We worked through 6 films with (111) faces that contain gold in MACE, computing the surface energy and mean nearest-neighbour distance of each with MACE-MPA-0, and the results went into the table below.

| crystal | crystal structure | film | surface energy (J/m²) | mean nearest-neighbour distance (Å) |
|---|---|---|---|---|
| AuBi2(111) | fluorite | 12.3 Å | 0.310 | 3.0316 |
| Au(111) | fcc | 11.8 Å | 0.687 | 2.9386 |
| AuPt3(111) | Cu3Au type | 11.6 Å | 1.294 | 2.8070 |
| Cu3Au(111) | Cu3Au type | 8.7 Å | 0.986 | 2.6215 |
| Al2Au(111) | antifluorite | 10.4 Å | 0.901 | 2.5865 |
| Co3Au(111) | Cu3Au type | 6.3 Å | 1.446 | 2.4874 |

We saw mean nearest-neighbour distance run against surface energy in the main, so that a higher surface energy usually went with a smaller mean nearest-neighbour distance. One exception was AuPt3(111) against Al2Au(111). AuPt3(111) had the higher surface energy (1.294 J/m² against 0.901 J/m²), yet its mean nearest-neighbour distance was larger, 2.8070 Å against 2.5865 Å. Looking down the surface energy column, Co3Au(111) came out on top with 1.446 J/m², while AuBi2(111) was at the other end with 0.310 J/m².